The band gaps of crystals of space group P4/mmm that contain chlorine

This table brings together 7 crystals of space group P4/mmm that contain chlorine and reports their band gaps, which we compute with PBE in Elk 10.4.9. We take the geometries from an earlier relaxation with PBEsol. The calculations play no part in the mean atomic mass, which the formula already gives.

| crystal | mean atomic mass (u) | band gap (eV) |
|---|---|---|
| K2PdCl4 | 46.63 | 1.52 |
| CsRbClF | 68.21 | 4.60 |
| TlPbI2Cl | 140.17 | 1.14 |
| K2BrCl | 48.39 | 4.81 |
| CsAgClF | 73.81 | 0.92 |
| CsScBr2Cl | 74.62 | 0.00 |
| Cs2BrCl | 95.29 | 4.87 |

The band gap varies from crystal to crystal without any evident link to the mean atomic mass. Cs2BrCl has the largest band gap in the table, 4.87 eV, and CsScBr2Cl the smallest, 0.00 eV.